Ionisation energy and band gap computed for films that contain gallium

Listed below are 11 films that contain gallium with their ionisation energy and band gap, as calculated with PBEsol in VASP 6.6.1.

```
crystal,crystal structure,film,ionisation energy (eV),band gap (eV)
Li3Al2GaO6(010),C2/m,12.8 Å,6.02,3.5
GdGa2InO6(100),–,"13 Å, Gd at the surface",5.93,1.7
LuGaO3(001),C2/m,17.9 Å,6.40,1.7
ScGa2InN4(11-20),P3m1,6.7 Å,5.08,1.5
Al5Ga3In2N10(11-20),–,"8 Å, In at the surface",5.27,1.4
Al3GaInP5(11-20),R3m,7.8 Å,5.58,1.3
AlGa3Sb4(010),Cm,4.3 Å,4.91,1.0
Ga4InAs5(100),I-4,9.1 Å,4.98,0.8
Ga4Sb2AsP(11-20),–,"8 Å, P at the surface",4.82,0.8
GaIn2SbAs2(010),Imm2,12.9 Å,4.57,0.5
AlGaAsN(11-20),R3m,7.1 Å,4.99,0.4
```

The ionisation energy ranged from 4.57 eV for GaIn2SbAs2(010) to 6.40 eV for LuGaO3(001). A higher ionisation energy mostly went together with a larger band gap. Not every crystal followed this tendency. AlGaAsN(11-20), with an ionisation energy of 4.99 eV, had a higher ionisation energy than Ga4Sb2AsP(11-20) (4.82 eV), yet its band gap of 0.4 eV was smaller than the 0.8 eV of Ga4Sb2AsP(11-20). Taken separately, the 3 crystals that contain oxygen averaged 6.12 eV in ionisation energy, while the others averaged 5.03 eV.